The 10 crystals of the CsCl type in the table are listed with their Fermi velocity and density of states near the Fermi level. These were obtained from calculations with PBEsol in FLEUR. The geometries come from an earlier relaxation with LDA.

```
crystal  mean Fermi velocity (×10⁵ m/s)  DOS within 0.2 eV of the Fermi level (states/eV per atom)
TiRu                                7.6                                                       0.25
TmZn                                0.8                                                       3.76
LuMg                                3.7                                                       1.12
FeNi                                2.6                                                       1.54
GaBi                               12.5                                                       0.55
FeCo                                3.7                                                       0.77
MgSc                                3.2                                                       1.22
TmHg                                0.9                                                       4.18
GdZn                                3.6                                                       0.88
TmCd                                0.9                                                       4.13
```

- The density of states near the Fermi level ranges from 0.25 states/eV per atom for TiRu to 4.18 states/eV per atom for TmHg.
- The density of states near the Fermi level tends to fall as the Fermi velocity rises.
- TmHg and TmZn run against this tendency. TmHg has the higher Fermi velocity, 0.9 ×10⁵ m/s against 0.8 ×10⁵ m/s, but its density of states near the Fermi level, 4.18 states/eV per atom, is higher than the 3.76 states/eV per atom of TmZn.
- The values TmZn 3.76 states/eV per atom, TmCd 4.13 states/eV per atom, TmHg 4.18 states/eV per atom show the density of states near the Fermi level rising at every step down the group.
- Averaged over the 3 crystals that contain thulium, the density of states near the Fermi level is 4.02 states/eV per atom. Averaged over the others, it is 0.90 states/eV per atom.